Lattice parameter a and formation energy, computed for crystals of the NiAs type

Here are 10 crystals of the NiAs type, and for each one we've got the lattice parameter a and formation energy, computed with r2SCAN using GPAW.

| crystal | a (Å) | formation energy (eV/atom) |
|---|---|---|
| SrO | 3.5564 | −2.87 |
| YTe | 4.2638 | −1.56 |
| TaS | 3.2523 | −0.81 |
| ZnS | 3.5883 | −0.66 |
| PtSn | 4.1362 | −0.61 |
| PbTe | 4.5339 | −0.46 |
| PtTe | 4.2325 | −0.21 |
| LiBi | 4.4759 | −0.19 |
| AgSn | 4.3787 | 0.10 |
| BP | 3.0639 | 0.87 |

The range of lattice parameter a runs from 3.0639 Å for BP up to 4.5339 Å for PbTe. As far as this table goes, formation energy and lattice parameter a look unrelated. The 3 crystals that contain tellurium have a mean lattice parameter a of 4.3434 Å, the rest 3.7788 Å.